Calculated densities of states near the Fermi level for crystals that contain iodine

This table holds densities of states near the Fermi level for 15 crystals that contain iodine. The values come from PBEsol calculations run in FLEUR. Mean atomic masses are listed for reference. They follow from the formula alone.

| crystal | structure | mean atomic mass (u) | DOS within 0.2 eV of the Fermi level (states/eV per atom) |
|---|---|---|---|
| NaCuICl | P4/mmm | 62.2 | 0.122 |
| BaNa2IN | P4/mmm | 64.8 | 0.319 |
| Mn2PI | R-3m | 66.9 | 0.723 |
| Fe2PI | R-3m | 67.4 | 0.953 |
| Ni2PI | P3m1 | 68.8 | 0.974 |
| Cu2PI | R-3m | 71.2 | 0.534 |
| Y3Si2I | P-3m1 | 75.0 | 0.327 |
| Li2I3 | R-3c | 78.9 | 0.968 |
| BaCaIN | Pmm2 | 79.6 | 0.114 |
| PrBi2IO4 | P4/mmm | 93.7 | 1.062 |
| Cd2AsI | P3m1 | 106.7 | 0.149 |
| Bi2I2NCl | P-4m2 | 120.2 | 0.283 |
| Sn2SbI | P-6m2 | 121.5 | 0.174 |
| Pt2IN | P-4m2 | 132.8 | 0.444 |
| Cs2WI6 | Fm-3m | 134.6 | 1.065 |

Of all entries, Cs2WI6 has the highest density of states near the Fermi level (1.065 states/eV per atom) and BaCaIN the lowest density of states near the Fermi level (0.114 states/eV per atom). Sorting the crystals by mean atomic mass leaves the densities of states near the Fermi level without a clear trend.